Below are 6 point defects in crystals that contain sulfur. For each one, the table gives change in volume per atom and distance to the site's neighbours. The values come from rVV10 calculations in VASP.

```
crystal   crystal structure                      defect  change in volume (%)  mean distance to neighbours (Å)
SnS2                 P6_3mc                    5.56% Se                 -0.41                             2.60
Sn4Se3S5                R3m                    12.5% Sb                  0.04                             2.73
Zn2In2S5                R3m  Cd-doped, cell of 36 atoms                  1.28                             2.55
Bi2S2O               P4/nmm                       25% P                  1.68                             2.64
MoSnS4                P-6m2                    6.25% Cl                  1.72                             2.84
TaS2                    R3m  Sb-doped, cell of 24 atoms                  1.75                             2.91
```

Crystals with a larger change in volume per atom mostly have a larger distance to the site's neighbours as well. Cd-doped Zn2In2S5 and SnS2 with 5.56% Se are one exception. The change in volume per atom of Cd-doped Zn2In2S5 is larger (1.28 % against -0.41 %). But its distance to the site's neighbours is smaller (2.55 Å against 2.60 Å).